## A comparison of volume per atom and lattice parameter c across crystals of space group Cmc2_1 that contain oxygen

Calculations with r2SCAN in GPAW provide the volume per atom and lattice parameter c of the 6 crystals of space group Cmc2_1 that contain oxygen shown in the table below. The mean atomic mass given in the table is not a result of the calculations but follows directly from the formula.

| crystal | volume per atom (Å³) | c (Å) | mean atomic mass (u) |
|---|---|---|---|
| La3AlO6 | 15.6 | 5.645 | 54.0 |
| LaY2AlO6 | 13.8 | 5.454 | 44.0 |
| Ge2N2O | 13.8 | 5.127 | 37.9 |
| TaInO4 | 12.9 | 5.231 | 60.0 |
| ScTaO4 | 12.6 | 5.211 | 48.3 |
| Si2N2O | 12.0 | 4.866 | 20.0 |

As a rule, though with some exceptions, the crystals with a larger volume per atom are also those with a larger lattice parameter c. Ge2N2O departs from this trend. Its volume per atom is larger than that of TaInO4 (13.8 Å³ against 12.9 Å³), yet its lattice parameter c is smaller (5.127 Å against 5.231 Å). At the extremes of the table are La3AlO6, whose lattice parameter c of 5.645 Å is the largest lattice parameter c listed, and Si2N2O, whose lattice parameter c of 4.866 Å is the smallest lattice parameter c.